**The shear modulus, minimum optical phonon frequency, maximum zone-centre phonon frequency without LO shift and volume per atom of crystals of three elements**

I ran MACE-MPA-0 calculations in MACE for 7 crystals of three elements, and the table below gives the shear modulus, minimum optical phonon frequency, maximum zone-centre phonon frequency without LO shift and volume per atom that came out of them.

```
crystal    structure  shear modulus (GPa)  min. optical phonon at Γ (cm⁻¹)  max. phonon at Γ, no LO shift (cm⁻¹)  volume per atom (Å³)
KAsO2           R-3m                45.49                          -191.00                                366.85                  14.7
Mn2Co3Pt3      P-4m2                93.57                            88.02                                235.37                  13.5
RuBiO3           R3c                36.33                            89.59                                466.19                  12.8
Al2GaCo3      P4/mmm               103.11                           139.37                                358.81                  11.7
TaRuO4          Cmmm                62.00                           -72.39                                640.85                  11.6
BeAl2Ni3        Cmmm                77.28                           120.15                                448.05                  11.1
ZrGeO4        P4/nbm                70.91                           140.83                                732.82                  10.7
```

The volume per atom and the minimum optical phonon frequency broadly run against each other here, so that a larger volume per atom usually comes with a lower minimum optical phonon frequency. An example that does not follow the pattern is RuBiO3, whose volume per atom of 12.8 Å³ exceeds the 11.6 Å³ of TaRuO4, while the minimum optical phonon frequency of RuBiO3 (89.59 cm⁻¹) is higher than that of TaRuO4 (-72.39 cm⁻¹).

The table lists the phonon frequencies, and any that are negative are really imaginary. That is the sign that the structure is not stable in this particular form.